## Results for point defects in crystals that contain cobalt: change in volume per atom, distance to the site's neighbours and substitution energy

This table records the change in volume per atom, distance to the site's neighbours and substitution energy obtained for 7 point defects in crystals that contain cobalt. All values were calculated with MACE-MPA-0 in MACE.

```
crystal     crystal structure                      defect  change in volume (%)  mean distance to neighbours (Å)  substitution energy (eV)
Co3RuSi4                   R3  As-doped, cell of 32 atoms                  0.85                           2.6394                     1.277
NbCoSb           half-Heusler  As-doped, cell of 24 atoms                 -1.25                           2.5274                    -0.083
CoNi                  WC type  Au-doped, cell of 36 atoms                  2.01                           2.5783                     0.899
CoNi4Si10                Immm  Zn-doped, cell of 30 atoms                  2.04                           2.4805                     3.123
ScNbCo2Sb2                R3m  Lu-doped, cell of 24 atoms                  0.94                           2.8929                     0.254
FeCoPd2                  Pmmm  Mn-doped, cell of 32 atoms                  0.41                           2.7235                    -0.224
TaCo2             cubic Laves  Ru-doped, cell of 24 atoms                  1.34                           2.4458                     0.100
```

Crystals with a higher substitution energy mostly had a larger change in volume per atom as well. One exception was As-doped Co3RuSi4: its substitution energy was higher than that of Ru-doped TaCo2 (1.277 eV against 0.100 eV), yet its change in volume per atom was smaller (0.85 % against 1.34 %). Of all entries, the substitution energy of Zn-doped CoNi4Si10 was highest (3.123 eV), and that of Mn-doped FeCoPd2 was lowest (-0.224 eV). Defect energies were given for neutral defects, with atoms exchanged with the pure elements.